# A computational survey of band gap and effective electron mass in crystals that contain tin

The following table summarizes calculated band gap and effective electron mass for 16 crystals that contain tin. The calculations employed vdW-DF-cx as implemented in SIESTA. The crystal structures were relaxed beforehand with PBEsol.

| crystal | band gap (eV) | electron mass (mₑ) |
|---|---|---|
| SnC2O6 (C2) | 2.70 | 0.7 |
| ZnSnO3 (R32) | 1.16 | 0.2 |
| Zn2GeSnO6 (R3) | 1.42 | 0.2 |
| Si2GeSnO8 (Pm) | 2.11 | 0.3 |
| Mg2SiSnN4 (I-4) | 2.27 | 0.3 |
| Ca2ZrSnO6 (P4/mmm) | 3.50 | 0.4 |
| Hf3Si2Ge2SnO16 (Pmm2) | 1.64 | 0.4 |
| SnSiO4 (P2) | 2.12 | 0.5 |
| ZrSnPb2O6 (P4/mmm) | 2.41 | 0.3 |
| Ba4Zr3SnO12 (P4/mmm) | 2.67 | 0.6 |
| BaCaSn2O6 (P4/mmm) | 0.96 | 0.2 |
| BaSr2Sn3O9 (P4/mmm) | 0.88 | 0.2 |
| HfSnO4 (P-4m2) | 1.82 | 0.3 |
| Si2SnO6 (C2) | 3.39 | 0.7 |
| Si2SnPbO8 (Pm) | 0.66 | 0.3 |
| Ba2SrSn3O9 (P4/mmm) | 0.75 | 0.2 |

The effective electron mass generally follows the band gap, being larger in crystals whose band gap is larger. One departure from the trend concerns Zn2GeSnO6 and Si2SnPbO8: the band gap of Zn2GeSnO6 is larger (1.42 eV versus 0.66 eV), yet its effective electron mass (0.2 mₑ) is smaller than that of Si2SnPbO8 (0.3 mₑ). Although Si2GeSnO8 and SnSiO4 have nearly the same band gap (2.11 eV and 2.12 eV), their effective electron mass differs clearly, at 0.3 mₑ and 0.5 mₑ.